Below are formation energy, volume per atom and density of 11 crystals that contain carbon. None of the values is measured. They were computed in VASP with PBEsol. The formula determines the mean atomic mass. No calculation was involved.

<table>
<tr><th>crystal</th><th>structure</th><th>mean atomic mass (u)</th><th>formation energy (eV/atom)</th><th>volume per atom (Å³)</th><th>density (g/cm³)</th></tr>
<tr><td>Ti2Cr2CN3</td><td>Cmm2</td><td>31.72</td><td>-1.0540</td><td>8.9</td><td>5.910</td></tr>
<tr><td>Ti6CN5</td><td>C2/m</td><td>30.77</td><td>-1.8028</td><td>9.4</td><td>5.435</td></tr>
<tr><td>CuAgB2C2</td><td>P-3m1</td><td>36.18</td><td>0.3028</td><td>9.6</td><td>6.239</td></tr>
<tr><td>TiNbCN</td><td>Cm</td><td>41.70</td><td>-1.2232</td><td>10.2</td><td>6.790</td></tr>
<tr><td>Zr4Nb2CN5</td><td>Pm</td><td>52.73</td><td>-1.5923</td><td>11.5</td><td>7.627</td></tr>
<tr><td>TaMo3CN3</td><td>P3m1</td><td>65.35</td><td>-0.2758</td><td>12.2</td><td>8.930</td></tr>
<tr><td>Ti8CN3</td><td>C222</td><td>36.41</td><td>-1.2728</td><td>12.5</td><td>4.832</td></tr>
<tr><td>Ta2CS</td><td>R-3m</td><td>101.49</td><td>-0.7558</td><td>13.5</td><td>12.483</td></tr>
<tr><td>Al8C4S3O</td><td>R3m</td><td>23.50</td><td>-0.6132</td><td>14.8</td><td>2.635</td></tr>
<tr><td>Si4C</td><td>R3m</td><td>24.87</td><td>0.2552</td><td>15.7</td><td>2.631</td></tr>
<tr><td>Ge2SnPb2C</td><td>I-4m2</td><td>115.06</td><td>0.7067</td><td>25.9</td><td>7.365</td></tr>
</table>

Sorting by mean atomic mass roughly sorts by density too. The crystals with a higher mean atomic mass mostly show a higher density. Compare Ti8CN3 with Ti2Cr2CN3. The mean atomic mass of Ti8CN3 is higher, at 36.41 u against 31.72 u. The density of Ti8CN3 is lower, at 4.832 g/cm³ against 5.910 g/cm³. This breaks the trend. Ti8CN3 has the heavier atoms. Yet Ti2Cr2CN3 is the denser crystal. The atoms of Ti8CN3 occupy 12.5 Å³ each, against 8.9 Å³. Density is mass over volume per atom. The extra volume outweighs the extra mass. No crystal here exceeds Ta2CS in density, at 12.483 g/cm³. None falls below Si4C, at 2.631 g/cm³.